### Calculated volume per atom, Fermi velocity and density of states near the Fermi level across crystals of the CsCl type

Using WC in GPAW 26.7.0, we calculated the volume per atom, Fermi velocity and density of states near the Fermi level of 9 crystals of the CsCl type, and the results are listed below. Mean atomic mass needs no calculation of the crystal. It is fixed by the formula.

```
crystal  mean atomic mass (u)  volume per atom (Å³)  mean Fermi velocity (×10⁵ m/s)  DOS within 0.2 eV of the Fermi level (states/eV per atom)
MgIn                    69.56                 22.63                           14.40                                                        0.4
LiZn                    36.16                 14.23                           10.52                                                        0.3
LuAu                   185.97                 21.11                            7.28                                                        0.5
YCu                     76.23                 20.12                            5.84                                                        0.6
LaMg                    81.61                 29.90                            3.74                                                        1.0
YMg                     56.61                 26.50                            2.86                                                        1.2
HgO                    108.29                 13.15                            1.84                                                        0.5
CdO                     64.20                 11.96                            1.59                                                        0.3
ZnO                     40.69                  9.27                            1.47                                                        0.3
```

The table spans volume per atom values from 9.27 Å³ for ZnO up to 29.90 Å³ for LaMg. There is a general tendency for the density of states near the Fermi level to be higher in crystals whose volume per atom is larger.

Exceptions exist. For MgIn, the volume per atom is 22.63 Å³ and the density of states near the Fermi level 0.4 states/eV per atom, for YCu they are 20.12 Å³ and 0.6 states/eV per atom, so the volume per atom of MgIn is larger while its density of states near the Fermi level is lower. Consider the series ZnO 9.27 Å³, CdO 11.96 Å³, HgO 13.15 Å³, where one element moves down its group. Each step raises the volume per atom.